This table lists 14 point defects in crystals that contain molybdenum with their substitution energy and maximum gap near the Fermi level. All values were calculated with r2SCAN+D3(BJ) in VASP 6.6.1.

\begin{tabular}{lrrrr}
\hline
crystal & crystal structure & defect & substitution energy (eV) & max. gap near the Fermi level (eV) \\
\hline
W3MoSe8 & P-6m2 & Sb-doped, cell of 36 atoms & 2.375 & 0.74 \\
MoS2 & R3m & I-doped, cell of 48 atoms & 2.348 & 0.79 \\
WMoS4 & P-3m1 & Br-doped, cell of 48 atoms & 2.049 & 0.69 \\
Mo2TeSe2S & P3m1 & Sb-doped, cell of 24 atoms & 2.033 & 0.34 \\
Mo2Se3S & P3m1 & P-doped, cell of 24 atoms & 1.667 & 0.45 \\
Mo3TeSeS4 & Cm & Br-doped, cell of 45 atoms & 1.666 & 0.88 \\
Mo4TeSe4S3 & Pm & P-doped, cell of 24 atoms & 1.311 & 0.34 \\
Mo2TeSeS2 & P3m1 & Bi-doped, cell of 24 atoms & 1.281 & 0.47 \\
MoTe4Br & P-1 & P-doped, cell of 24 atoms & 1.027 & 0.83 \\
Mo2Te3Se & P3m1 & Br-doped, cell of 24 atoms & 0.840 & 0.47 \\
WMo3S8 & Pmm2 & Se-doped, cell of 24 atoms & 0.471 & 0.97 \\
W3MoS8 & P-6m2 & V-doped, cell of 48 atoms & 0.006 & 0.78 \\
WMoTe2SeS & Cm & Ta-doped, cell of 24 atoms & -0.249 & 0.55 \\
WMoSeS3 & P3m1 & V-doped, cell of 24 atoms & -0.285 & 0.71 \\
\hline
\end{tabular}

In this table, substitution energy and maximum gap near the Fermi level show no clear relation.